**Calculated Poisson's ratio, longitudinal speed of sound and transverse speed of sound for crystals that contain gallium**

The table lists the Poisson's ratio, longitudinal speed of sound and transverse speed of sound of 19 crystals that contain gallium, as calculated with PBEsol in the unnamed code.

```
crystal         structure  Poisson's ratio  longitudinal speed of sound (km/s)  transverse speed of sound (km/s)
CaMgGaAgSe4           I-4           0.4122                               3.739                              1.44
Mg2GaAgTe4          I-42m           0.3510                               3.517                              1.69
AlGa2Ag3Se6            C2           0.3644                               3.923                              1.81
Gd3GaO6                Cm           0.2871                               3.500                              1.91
AlGa3Bi3P            Pmm2           0.2906                               3.537                              1.92
La3GaO              Pm-3m           0.2845                               4.252                              2.33
Al2Ga2GeSb2Te          C2           0.2625                               4.374                              2.48
AlGaInSb2P         C222_1           0.2731                               4.460                              2.49
Ga2In4As3P3          P3m1           0.2850                               4.572                              2.51
Ga2SbAs             P-4m2           0.2495                               4.406                              2.55
LuGaIn2O6           P-6m2           0.3462                               5.671                              2.75
Al3Ga3SbAs5          P3m1           0.2623                               5.031                              2.86
Ti2GaMo            P4/mmm           0.3243                               5.778                              2.95
GaInP2               P3m1           0.2725                               5.275                              2.95
Sr3TaGa3Si2O14       P321           0.2987                               5.633                              3.02
Al2Ga3InAs2N4          P1           0.2799                               6.312                              3.49
AlGaCo2           Heusler           0.2905                               6.457                              3.51
AlGa2AsN2          C222_1           0.2728                               6.529                              3.65
ScGa2InO6            Imm2           0.3192                               7.102                              3.66
```

Crystals with a higher transverse speed of sound tend to have a higher longitudinal speed of sound as well. An exception is Gd3GaO6: its transverse speed of sound is higher than that of CaMgGaAgSe4 (1.91 km/s against 1.44 km/s), yet its longitudinal speed of sound is lower (3.500 km/s against 3.739 km/s). The longitudinal speed of sound ranges from 3.500 km/s for Gd3GaO6 to 7.102 km/s for ScGa2InO6. Crystals that contain silver, 3 in number, have a mean longitudinal speed of sound of 3.726 km/s. For the others the mean is 5.181 km/s.

Some of these crystals are hypothetical, and calculations of this kind do not show whether all of them can be made.